Calculated substitution energy and change in volume per atom of selenium-doped crystals

This brief records the substitution energy and change in volume per atom calculated for 15 selenium-doped crystals. All values came from SevenNet-l3i5 calculations run in SevenNet 0.13.0.

\begin{tabular}{lrrrr}
\hline
crystal & crystal structure & defect & substitution energy (eV) & change in volume (\%) \\
\hline
YGaO3 & Pnma & Se-doped, cell of 40 atoms & 5.13 & 4.2 \\
ZrHfN2 & P4/mmm & Se-doped, cell of 32 atoms & 3.77 & 3.9 \\
La3SnO3 & C2/m & Se-doped, cell of 28 atoms & 3.30 & 3.7 \\
ZrN & rock salt & Se-doped, cell of 54 atoms & 3.28 & 2.5 \\
Al2Ga4As3P3 & Pm & Se-doped, cell of 24 atoms & -0.22 & 1.8 \\
Cu2ZnSnS4 & I-42m & Se-doped, cell of 32 atoms & 2.76 & 1.7 \\
CuAsS & Pnma & Se-doped, cell of 24 atoms & 0.13 & 1.4 \\
ZnGeCS & I2\_12\_12\_1 & Se-doped, cell of 32 atoms & 0.49 & 1.2 \\
GaAlP2 & P3m1 & Se-doped, cell of 36 atoms & -0.58 & 0.9 \\
MgZn2Cd2S5 & R3m & Se-doped, cell of 40 atoms & 0.39 & 0.8 \\
Al4In4SbAs7 & Pm & Se-doped, cell of 32 atoms & -0.44 & 0.4 \\
CsMn2P2 & I4/mmm & Se-doped, cell of 25 atoms & -0.20 & 0.3 \\
Al2SbAs & P-4m2 & Se-doped, cell of 32 atoms & 0.02 & 0.1 \\
InSb & zinc blende & Se-doped, cell of 32 atoms & -0.80 & -0.6 \\
Li6LaYBi4 & P2/m & Se-doped, cell of 24 atoms & -1.49 & -1.3 \\
\hline
\end{tabular}

A larger change in volume per atom tended to go with a higher substitution energy. Against this, Se-doped Al2Ga4As3P3 had a larger change in volume per atom than Se-doped MgZn2Cd2S5 (1.8 % and 0.8 %), while its substitution energy was lower (-0.22 eV and 0.39 eV). For the 3 entries that contain antimony, the mean change in volume per atom came to 0.0 %. For the others it came to 1.8 %. Across the table, the change in volume per atom ranged from -1.3 % for Se-doped Li6LaYBi4 to 4.2 % for Se-doped YGaO3. Defect energies were given for neutral defects, with atoms exchanged against the pure elements.